### Density and volume per atom of elemental crystals

This table holds the density and volume per atom that I calculated for 20 elemental crystals. The calculations were done with BLYP+D4 in the unnamed plane-wave code.

| crystal | structure | density (g/cm³) | volume per atom (Å³) |
|---|---|---|---|
| W | fcc | 18.74 | 16.29 |
| Sn | bcc | 7.08 | 27.85 |
| Ti | hcp | 4.62 | 17.22 |
| Au | hcp | 18.24 | 17.93 |
| As | Pm-3m | 6.21 | 20.05 |
| Pb | fcc | 10.89 | 31.58 |
| Sb | fcc | 7.38 | 27.41 |
| Ca | bcc | 1.66 | 40.02 |
| Pd | hcp | 11.42 | 15.48 |
| Ge | P6_3/mmc | 5.11 | 23.61 |
| Ge | I4_1/amd | 6.20 | 19.45 |
| Mg | Fm-3m | 1.46 | 27.57 |
| Re | hcp | 20.71 | 14.93 |
| Ge | diamond | 5.10 | 23.63 |
| Pd | bcc | 11.39 | 15.51 |
| Au | fcc | 18.28 | 17.89 |
| Sr | I4_1/amd | 2.78 | 52.38 |
| Ag | bcc | 10.21 | 17.54 |
| Pd | fcc | 11.49 | 15.38 |
| Pt | fcc | 20.71 | 15.64 |

Of all the crystals, Sr has the largest volume per atom, at 52.38 Å³, and Re has the smallest, at 14.93 Å³. In most cases a larger volume per atom goes along with a lower density. This does not hold for Pb and Ti. Although Pb has the larger volume per atom (31.58 Å³ against 17.22 Å³), its density of 10.89 g/cm³ is higher than that of Ti, 4.62 g/cm³. I find Pb denser than Ti despite its larger volume per atom. The mean atomic mass explains it: 207.20 u against 47.87 u. Density is mean atomic mass over volume per atom, so the heavier atoms of Pb more than make up for the extra space. Although the volume per atom of Au (fcc) (17.89 Å³) is close to that of Ag (17.54 Å³), their densities differ clearly, at 18.28 g/cm³ and 10.21 g/cm³. Among the entries, 3 crystals contain palladium. Their mean volume per atom comes to 15.46 Å³, while the remaining crystals give 24.18 Å³.